Crystals that contain titanium: minimum direct gap and formation energy

VASP 6.6.1 was used with PBE to calculate minimum direct gap and formation energy. The calculations cover 11 crystals that contain titanium. The table below gives the results. Unlike the other values, the mean atomic mass requires no calculation. The formula determines it.

```json
[
  {"crystal": "TiSiCO6 (P2)", "minimum direct gap (eV)": 3.7, "mean atomic mass (u)": 20, "formation energy (eV/atom)": -2.2022},
  {"crystal": "CaTiO3 (Imma)", "minimum direct gap (eV)": 2.2, "mean atomic mass (u)": 27, "formation energy (eV/atom)": -3.1551},
  {"crystal": "SrTiAl2O6 (R32)", "minimum direct gap (eV)": 1.9, "mean atomic mass (u)": 29, "formation energy (eV/atom)": -2.8025},
  {"crystal": "ZrTiO4 (Pmc2_1)", "minimum direct gap (eV)": 3.0, "mean atomic mass (u)": 34, "formation energy (eV/atom)": -3.1816},
  {"crystal": "SrTiN2 (P4/nmm)", "minimum direct gap (eV)": 0.8, "mean atomic mass (u)": 41, "formation energy (eV/atom)": -1.3824},
  {"crystal": "HfTi2SnO8 (Imm2)", "minimum direct gap (eV)": 1.8, "mean atomic mass (u)": 43, "formation energy (eV/atom)": -2.7848},
  {"crystal": "RbLuTi2O6 (Amm2)", "minimum direct gap (eV)": 3.0, "mean atomic mass (u)": 45, "formation energy (eV/atom)": -2.9482},
  {"crystal": "HfTiGe2O6 (P4/mmm)", "minimum direct gap (eV)": 1.7, "mean atomic mass (u)": 47, "formation energy (eV/atom)": -2.0770},
  {"crystal": "Hf2TiGeO8 (P-4m2)", "minimum direct gap (eV)": 1.3, "mean atomic mass (u)": 50, "formation energy (eV/atom)": -2.7596},
  {"crystal": "Hf3TiO8 (P-43m)", "minimum direct gap (eV)": 3.4, "mean atomic mass (u)": 59, "formation energy (eV/atom)": -3.3957},
  {"crystal": "ZrTiPd2Sn2 (P-4m2)", "minimum direct gap (eV)": 0.5, "mean atomic mass (u)": 98, "formation energy (eV/atom)": -0.6691}
]
```

- In this table, a larger minimum direct gap tends to go with a lower formation energy. The tendency has exceptions.
- Compare TiSiCO6 with CaTiO3. The minimum direct gap is 3.7 eV for TiSiCO6 and 2.2 eV for CaTiO3, so it is larger for TiSiCO6. The formation energy is -2.2022 eV/atom for TiSiCO6 and -3.1551 eV/atom for CaTiO3, which is higher for TiSiCO6.
- The formation energy ranges from -3.3957 eV/atom for Hf3TiO8 to -0.6691 eV/atom for ZrTiPd2Sn2.